**Calculated band gaps of crystals that contain oxygen**

The calculations used r2SCAN+rVV10 as implemented in VASP. They were carried out for 11 crystals that contain oxygen. The table gives the resulting band gaps. The geometries come from a prior relaxation with r2SCAN. The mean atomic mass depends only on the formula. It is not an output of the calculations.

| crystal | structure | band gap (eV) | mean atomic mass (u) |
|---|---|---|---|
| BaSr2Si6N2O12 | P-3 | 5.29 | 30.5 |
| ScTaO4 | P2/c | 4.64 | 48.3 |
| Sr2NbAlO6 | Fm-3m | 3.45 | 39.1 |
| SrSn2PbO6 | P-6m2 | 3.03 | 62.8 |
| GeSnO4 | P321 | 2.87 | 42.6 |
| W3MoO12 | Pmmm | 0.58 | 52.5 |
| In4SeSO4 | P-6m2 | 0.00 | 63.4 |
| Pd2PbO3 | Cmmm | 0.00 | 78.0 |
| MgZnSn2O4 | Cmmm | 0.00 | 48.9 |
| La2AsO2 | I4/mmm | 0.00 | 76.9 |
| HfTiW2O8 | Cmmm | 0.00 | 60.2 |

The table shows a tendency. A larger band gap usually comes with a lower mean atomic mass. SrSn2PbO6 and MgZnSn2O4 go against this tendency. SrSn2PbO6 has the larger band gap, 3.03 eV against 0.00 eV. Yet its mean atomic mass is higher, 62.8 u against 48.9 u. The mean band gap is 3.92 eV for the 3 crystals that contain strontium. For the rest it is 1.01 eV.